## Crystals that contain caesium: calculated effective electron mass and band gap

Using GPAW 26.7.0 at the LDA level, I obtained the effective electron mass and band gap for 10 crystals that contain caesium, as tabulated below.

```
crystal,electron mass (mₑ),band gap (eV)
Cs2HfF6 (P-3m1),0.80,7.488
CsLaS2 (R-3m),0.53,2.209
Cs2SnPbI6 (Pmc2_1),0.47,1.997
Cs2SnF6 (P-3m1),0.62,5.646
Cs2LiLuCl6 (R-3m),1.12,5.056
Cs2Zn3TeN2 (P6/mmm),0.22,0.665
Cs2LiBiCl6 (P4/mmm),0.20,1.213
CsLi3Br4 (Pm-3m),0.37,2.772
Cs2LiGaH6 (P-3m1),0.39,1.451
Cs2CdHgCl6 (Fm-3m),0.19,0.351
```

In general, the band gap is larger where the effective electron mass is larger, although the trend is not strict. An exception: Cs2SnPbI6 has a larger effective electron mass than CsLi3Br4 (0.47 mₑ against 0.37 mₑ), yet its band gap of 1.997 eV is smaller than the 2.772 eV of CsLi3Br4. Of all entries, Cs2HfF6 has the largest band gap (7.488 eV) and Cs2CdHgCl6 the smallest (0.351 eV).

I note that LDA typically underestimates band gaps relative to measurement.